# Computed formation energy, elastic constant C44 and density of states near the Fermi level for crystals of three elements

We collect here the formation energy, elastic constant C44 and density of states near the Fermi level of 12 crystals of three elements. vdW-DF-cx calculations in SIESTA 5.4.2 provide every value.

| crystal | structure | formation energy (eV/atom) | C44 (GPa) | DOS within 0.2 eV of the Fermi level (states/eV per atom) |
|---|---|---|---|---|
| LiMgAl | half-Heusler | 0.24 | 5 | 0.501 |
| CsCdSb | P4/nmm | -0.52 | 7 | 0.093 |
| Na2MgHg | P6_3/mmc | -0.19 | 9 | 0.471 |
| LaAuO3 | cubic perovskite | -1.57 | 15 | 0.152 |
| HgPbTe2 | R-3m | -0.25 | 18 | 0.303 |
| LiMgSb | half-Heusler | -0.37 | 29 | 0.198 |
| CsNbSe3 | cubic perovskite | -0.95 | 31 | 0.473 |
| Li2InPd | F-43m | -0.44 | 43 | 0.376 |
| Li2InNi | F-43m | -0.15 | 48 | 0.480 |
| Li2InPt | F-43m | -0.51 | 49 | 0.358 |
| LuTlCu2 | Heusler | -0.15 | 69 | 0.306 |
| Ta2VC3 | P-6 | -0.12 | 130 | 0.487 |

LiMgAl has the lowest elastic constant C44 of the set and Ta2VC3 the highest, with 5 GPa and 130 GPa. In this set, the elastic constant C44 does not follow the density of states near the Fermi level in any recognizable way.